### Zinc vacancies in crystals that contain oxygen: maximum shift of a host atom and outward shift of the neighbours

This table lists 7 zinc vacancies in crystals that contain oxygen. For each one it gives the maximum shift of a host atom and outward shift of the neighbours. All values were calculated with SevenNet-0 in SevenNet.

```json
[
  {"crystal": "Mg2ZnCuO4", "crystal structure": "P-6m2", "defect": "Zn vacancy, cell of 31 atoms", "max. shift of a host atom (Å)": 0.192, "mean outward shift of neighbours (Å)": 0.14},
  {"crystal": "ZnIn2O4", "crystal structure": "spinel", "defect": "Zn vacancy, cell of 27 atoms", "max. shift of a host atom (Å)": 0.147, "mean outward shift of neighbours (Å)": 0.14},
  {"crystal": "MgZnO2", "crystal structure": "Cmmm", "defect": "Zn vacancy, cell of 31 atoms", "max. shift of a host atom (Å)": 0.383, "mean outward shift of neighbours (Å)": 0.30},
  {"crystal": "ZnCO3", "crystal structure": "R-3c", "defect": "Zn vacancy, cell of 39 atoms", "max. shift of a host atom (Å)": 0.171, "mean outward shift of neighbours (Å)": 0.13},
  {"crystal": "MgZn4CdO6", "crystal structure": "P3m1", "defect": "Zn vacancy (site 3 of 4), cell of 35 atoms", "max. shift of a host atom (Å)": 0.464, "mean outward shift of neighbours (Å)": 0.45},
  {"crystal": "MgZn3Cd2O6", "crystal structure": "C222", "defect": "Zn vacancy (site 2 of 2), cell of 23 atoms", "max. shift of a host atom (Å)": 0.331, "mean outward shift of neighbours (Å)": 0.28},
  {"crystal": "Zn3BeO4", "crystal structure": "I-42m", "defect": "Zn vacancy (site 1 of 2), cell of 31 atoms", "max. shift of a host atom (Å)": 0.198, "mean outward shift of neighbours (Å)": 0.20}
]
```

Now compare the maximum shift of a host atom with the outward shift of the neighbours. A larger maximum shift of a host atom mostly comes with a larger outward shift of the neighbours. But look at the Zn vacancy in ZnCO3 and the Zn vacancy in ZnIn2O4. The Zn vacancy in ZnCO3 has the larger maximum shift of a host atom, 0.171 Å against 0.147 Å. Yet its outward shift of the neighbours is smaller: 0.13 Å against 0.14 Å. Now group them. Crystals that contain magnesium: 4 of them, mean outward shift of the neighbours 0.29 Å. All the others: mean outward shift of the neighbours 0.16 Å. The outward shift of the neighbours runs from 0.13 Å for the Zn vacancy in ZnCO3 up to 0.45 Å for the Zn vacancy in MgZn4CdO6.